The change in volume per atom, maximum gap near the Fermi level and distance to the site's neighbours given here for 9 point defects in crystals that contain indium were obtained by calculation, with HSE06 as the method and the unnamed code as the code.

| crystal | crystal structure | defect | change in volume (%) | max. gap near the Fermi level (eV) | mean distance to neighbours (Å) |
|---|---|---|---|---|---|
| InSb | wurtzite | Sn-doped, cell of 36 atoms | 0.04 | 0.211 | 2.7892 |
| InAs | wurtzite | Cd-doped, cell of 36 atoms | −0.07 | 0.375 | 2.6418 |
| ZnIn2SnAs4 | I-42m | P-doped, cell of 32 atoms | −0.68 | 0.564 | 2.5290 |
| InHgPSe | R3m | 25% Ga | −2.93 | 0.618 | 2.4479 |
| InCuSe2 | I-42d | Tl-doped, cell of 32 atoms | 0.30 | 0.680 | 2.6665 |
| AgInTe2 | I-42d | As-doped, cell of 32 atoms | −1.64 | 0.844 | 2.5934 |
| InCuTe2 | I-42d | Ag-doped, cell of 32 atoms | 1.41 | 1.025 | 2.7710 |
| Ba2In2O5 | Ima2 | Zn-doped, cell of 36 atoms | −1.42 | 1.752 | 2.1928 |
| Mg2InPN4 | Pmn2_1 | Ge-doped, cell of 64 atoms | −0.60 | 2.077 | 1.8855 |

Comparing the columns shows that a larger distance to the site's neighbours mostly accompanies a larger change in volume per atom, even if the pattern has exceptions. The tendency does not hold for Ge-doped Mg2InPN4 and As-doped AgInTe2. Here the crystal with the larger change in volume per atom is Ge-doped Mg2InPN4 (−0.60 % against −1.64 %), but the distance to the site's neighbours of Ge-doped Mg2InPN4 (1.8855 Å) is smaller than that of As-doped AgInTe2 (2.5934 Å).